For 11 crystals that contain palladium I calculated the mean nearest-neighbour distance, density and formation energy with AM05, using SIESTA, and collected the results in the table below. The mean atomic mass isn't a calculated result. It follows directly from the chemical formula.

| crystal | structure | mean nearest-neighbour distance (Å) | density (g/cm³) | formation energy (eV/atom) | mean atomic mass (u) |
|---|---|---|---|---|---|
| AuPd | R-3m | 2.81 | 15.960 | -0.05 | 151.69 |
| Ag2AuPd | P-6m2 | 2.81 | 13.226 | -0.04 | 129.78 |
| ZrAlPd | Imma | 2.73 | 7.426 | -0.74 | 74.88 |
| AlIn3Pd2 | Cmmm | 2.65 | 7.846 | -0.39 | 97.38 |
| PdPtTe2Se2 | P2/m | 2.59 | 8.722 | -0.27 | 119.11 |
| PdPtSe4 | P2/m | 2.53 | 8.324 | -0.28 | 102.90 |
| SrCaPd4P4 | Cmmm | 2.49 | 6.693 | -0.93 | 67.73 |
| GaPd5P | P4/mmm | 2.49 | 10.393 | -0.60 | 90.40 |
| CoPd3SiGe3 | Pm | 2.41 | 8.803 | -0.45 | 78.02 |
| NiPd3Si2Ge2 | Pm | 2.41 | 8.247 | -0.49 | 72.42 |
| Ag2PdGeO4 | I-4m2 | 2.04 | 7.879 | -0.48 | 57.35 |

Formation energy and mean atomic mass broadly move in the same direction in this set: a higher formation energy tends to come with a higher mean atomic mass. For Ag2PdGeO4 and ZrAlPd, the formation energy is -0.48 eV/atom and -0.74 eV/atom, and the mean atomic mass is 57.35 u and 74.88 u. Here the crystal with the higher formation energy has the lower mean atomic mass, against the tendency. Of all the entries, SrCaPd4P4 has the lowest formation energy (-0.93 eV/atom), while Ag2AuPd has the highest (-0.04 eV/atom).